Here we collect calculated mean nearest-neighbour distance, Debye temperature and shear modulus for 6 crystals that contain arsenic. The calculations used rVV10 and were run in the unnamed plane-wave code. No calculation was needed for the mean atomic mass, since it follows from the formula.

```
crystal      structure  mean atomic mass (u)  mean nearest-neighbour distance (Å)  elastic Debye temperature (K)  shear modulus (GPa)
BiSbAs2O8           Pm                 50.71                               1.7919                          291.9                26.50
ZnAl2SiAs4       I-42m                 55.89                               2.4374                          366.5                40.07
ZnAlGaSiAs4        I-4                 61.23                               2.4394                          349.7                39.99
ZnGa2SiAs4       I-42m                 66.57                               2.4417                          334.6                39.81
As4Te4SeS         P2/m                 92.11                               2.8387                          219.5                22.37
PbAs2Te2S2        R-3m                 96.62                               2.8606                          218.8                23.40
```

Crystals with a higher Debye temperature mostly have a higher shear modulus as well, though this is a tendency and not a strict rule. Compare As4Te4SeS with PbAs2Te2S2. Although As4Te4SeS has the higher Debye temperature (219.5 K versus 218.8 K), its shear modulus of 22.37 GPa is lower than the 23.40 GPa of PbAs2Te2S2.